The table lists the distance to the site's neighbours, maximum gap near the Fermi level and change in volume per atom of 15 point defects in crystals that contain zirconium, which I calculated with PBE in the unnamed plane-wave code.

| crystal | crystal structure | defect | mean distance to neighbours (Å) | max. gap near the Fermi level (eV) | change in volume (%) |
|---|---|---|---|---|---|
| ZrSn3S8 | R-3m | I-doped, cell of 48 atoms | 3.0517 | 0.6 | 1.9 |
| Ba2SrZr3O9 | P4/mmm | La-doped, cell of 30 atoms | 2.9315 | 3.2 | −0.1 |
| ZrPtSn | half-Heusler | Ga-doped, cell of 48 atoms | 2.7323 | 1.0 | −0.4 |
| Ba2SrZr2SnO9 | Cmmm | Cl-doped, cell of 30 atoms | 2.6376 | 2.3 | 8.2 |
| BaZrO3 | I4/mcm | La-doped, cell of 30 atoms | 2.3505 | 3.2 | 4.1 |
| ZrTi2Pb3O9 | P4mm | Bi-doped, cell of 30 atoms | 2.3349 | 2.1 | −5.7 |
| Zr3HfO8 | Pmm2 | 6.25% F | 2.2379 | 3.4 | 0.7 |
| ZrO2 | P2_1/c | Sc-doped, cell of 24 atoms | 2.1984 | 3.7 | −0.3 |
| ZrHfSiGeO8 | I-4 | Nb-doped, cell of 48 atoms | 2.1902 | 2.6 | −0.6 |
| ZrTiPb2O6 | Pmm2 | Hf-doped, cell of 40 atoms | 2.0576 | 2.4 | −0.7 |
| ZrSeF2 | P4/mmm | Ti-doped, cell of 32 atoms | 2.0142 | 0.4 | −2.0 |
| ZrTi3O8 | C222 | 16.7% Ta | 1.9912 | 2.5 | 2.0 |
| Li2ZrTeO6 | R3 | Cu-doped, cell of 40 atoms | 1.9810 | 0.9 | 0.9 |
| ZrHfTi2O8 | Pmm2 | V-doped, cell of 24 atoms | 1.9630 | 1.5 | −0.5 |
| ZrNiF6 | Fm-3m | Al-doped, cell of 32 atoms | 1.8488 | 1.3 | −4.3 |

I find no clear link between the maximum gap near the Fermi level and the change in volume per atom in this set.